### Computed volume per atom and density for a set of crystals of space group P-4m2

This table shows the volume per atom and density of 9 crystals of space group P-4m2. None of the values is measured: all were calculated in SIESTA 5.4.2 with LDA.

| crystal | volume per atom (Å³) | density (g/cm³) |
|---|---|---|
| In3AgAs2Se2 | 27.5 | 5.7 |
| Zr2CuSb3 | 21.2 | 8.0 |
| MgCdSe2 | 26.7 | 4.6 |
| Al2In4Sb4PN | 27.0 | 5.4 |
| Ti2PdPtSiGe | 16.5 | 8.3 |
| SiSn3 | 30.3 | 5.3 |
| Si7C | 17.1 | 2.5 |
| Si3C | 14.5 | 2.8 |
| TaW7 | 15.9 | 19.2 |

In this table the volume per atom and the density show no clear relation to each other. Recall that density equals mean atomic mass over volume per atom. Taking the mass in u and the volume in Å³, a factor of 1.6605 turns this ratio into g/cm³.